Here are 6 crystals of space group P-62m that contain phosphorus. For each one we give the density of states near the Fermi level, net spin moment per atom and degree of spin polarisation near the Fermi level, calculated with PBE in CP2K 2026.2. Before these calculations, the structures had been relaxed with PBEsol.

```
crystal	DOS within 0.2 eV of the Fermi level (states/eV per atom)	net moment per atom (μB)	degree of spin polarisation (%)
Fe2P	0.79	0.991	64.10
MnCoP	0.47	1.009	43.82
MnNiP	0.61	0.782	55.52
CrNiP	0.81	0.395	24.25
Mn2P	0.81	1.161	53.41
CrGaP	0.69	0.292	1.24
```

Sort the crystals by the density of states near the Fermi level, and the degree of spin polarisation near the Fermi level shows no clear pattern. The 3 crystals that contain manganese have a mean density of states near the Fermi level of 0.63 states/eV per atom. For the others the mean is 0.76 states/eV per atom.